**Computed density of states near the Fermi level, mean nearest-neighbour distance, maximum atomic spin moment and degree of spin polarisation near the Fermi level for a set of crystals of space group Cmmm**

The following table gathers calculated values of the density of states near the Fermi level, mean nearest-neighbour distance, maximum atomic spin moment and degree of spin polarisation near the Fermi level for 13 crystals of space group Cmmm. All of them come from PBE calculations carried out in SIESTA.

| crystal | DOS within 0.2 eV of the Fermi level (states/eV per atom) | mean nearest-neighbour distance (Å) | max. spin moment of an atom (μB) | degree of spin polarisation (%) |
|---|---|---|---|---|
| VSO | 0.5 | 2.07 | 1.320 | 71.30 |
| Fe2CoNi | 0.9 | 2.51 | 2.679 | 64.27 |
| Ni3Pt | 1.6 | 2.58 | 0.771 | 73.29 |
| MgCrF4 | 0.5 | 2.02 | 3.732 | 100.00 |
| Ni3Ag | 1.5 | 2.61 | 0.587 | 74.99 |
| Co2NiRu | 1.4 | 2.54 | 1.521 | 33.59 |
| Fe2CoPt | 1.0 | 2.62 | 2.812 | 66.47 |
| MnMo | 0.9 | 2.59 | 1.815 | 37.25 |
| VSeO | 0.6 | 2.13 | 1.557 | 85.45 |
| Fe2CoCu | 0.8 | 2.54 | 2.675 | 54.84 |
| TaVO4 | 0.5 | 2.00 | 1.745 | 95.62 |
| FeCuH4 | 0.5 | 1.69 | 2.053 | 72.66 |
| NbVO4 | 0.6 | 2.00 | 1.581 | 84.94 |

On the whole, the density of states near the Fermi level is higher in crystals whose mean nearest-neighbour distance is larger, although not in every case. Compare Fe2CoPt with Ni3Pt. Although Fe2CoPt has the larger mean nearest-neighbour distance (2.62 Å versus 2.58 Å), its density of states near the Fermi level of 1.0 states/eV per atom is lower than that of Ni3Pt, which is 1.6 states/eV per atom.